For 15 crystals of four elements, the table gives the band gap and mean nearest-neighbour distance. These are calculated values, obtained with r2SCAN in the unnamed code. The mean atomic mass is fixed by the composition, so it is given here without any calculation.

| crystal | structure | mean atomic mass (u) | band gap (eV) | mean nearest-neighbour distance (Å) |
|---|---|---|---|---|
| Ca2PH3O6 | P-62m | 17.5 | 2.06 | 1.397 |
| InBiC3N6 | R3c | 40.4 | 3.00 | 1.424 |
| V2BiSbO8 | P422 | 46.7 | 1.01 | 1.849 |
| CaHfAl2O6 | R32 | 36.9 | 4.56 | 1.930 |
| SrCaTa2O6 | I-42m | 58.6 | 0.00 | 2.132 |
| AlIn3P3N | P3m1 | 59.8 | 0.00 | 2.347 |
| LiIn2AgS4 | I-4 | 59.1 | 1.75 | 2.469 |
| Al2In2As3P | Amm2 | 67.4 | 1.38 | 2.476 |
| ZrTi2TaSi8 | Amm2 | 49.4 | 0.00 | 2.513 |
| TaV2MoGe2 | P4mm | 87.3 | 0.00 | 2.564 |
| Cu2HgGeTe4 | I-42m | 113.8 | 0.00 | 2.613 |
| GaGeBiSe4 | I-4m2 | 95.3 | 0.00 | 2.706 |
| Hg2Pb2TeSe3 | Fmm2 | 147.5 | 0.35 | 2.778 |
| CuAu2Pd3Sn2 | Pmm2 | 126.8 | 0.00 | 2.804 |
| KBa4Sb3O | I4/mcm | 107.7 | 1.31 | 2.869 |

On the whole, the mean atomic mass is higher where the mean nearest-neighbour distance is larger, although this is a tendency and not a strict rule. ZrTi2TaSi8 and AlIn3P3N go against the tendency. Although the mean nearest-neighbour distance of ZrTi2TaSi8 is larger (2.513 Å versus 2.347 Å), its mean atomic mass is lower than that of AlIn3P3N (49.4 u versus 59.8 u). Of all the crystals in the table, KBa4Sb3O has the largest mean nearest-neighbour distance, 2.869 Å, and Ca2PH3O6 the smallest, 1.397 Å.